Below are 15 crystals that contain oxygen with their maximum atomic spin moments. The values come from calculations with HSE06, run in the unnamed plane-wave code. The crystal structures used here were relaxed beforehand with PBEsol. The mean atomic mass is not a calculated result. It follows from the formula.

\begin{tabular}{lrrr}
\hline
crystal & structure & mean atomic mass (u) & max. spin moment of an atom (μB) \\
\hline
MgTi2O4 & spinel & 26.29 & 0.649 \\
Ti2AlGaO6 & R3 & 28.84 & 0.708 \\
Ba2CuTeO6 & I4/mmm & 56.18 & 0.789 \\
Hf3VO8 & P-4m2 & 59.53 & 0.877 \\
SrCaZrRuO6 & I-4 & 41.60 & 1.173 \\
V2O3 & R-3c & 29.98 & 1.517 \\
Sr2RuPbO6 & I4/m & 57.95 & 1.590 \\
VMnO3 & R3c & 30.78 & 1.698 \\
Mg3VO4 & Pm-3m & 23.48 & 2.181 \\
LiCrSO & P3m1 & 26.75 & 2.556 \\
BaSrFeBiO6 & F-43m & 58.58 & 3.131 \\
MnAl2O4 & spinel & 24.70 & 3.989 \\
BiFeO3 & R3m & 62.56 & 3.997 \\
La2AlFeO6 & Fm-3m & 45.66 & 4.000 \\
GdY3Sc4O12 & Pm & 39.79 & 6.923 \\
\hline
\end{tabular}

Of these crystals, GdY3Sc4O12 has the largest maximum atomic spin moment, at 6.923 μB. MgTi2O4 has the smallest maximum atomic spin moment, at 0.649 μB. Knowing the mean atomic mass of a crystal here says little about its maximum atomic spin moment. The mean maximum atomic spin moment is 3.709 μB for the 3 crystals that contain iron and 2.054 μB for the rest.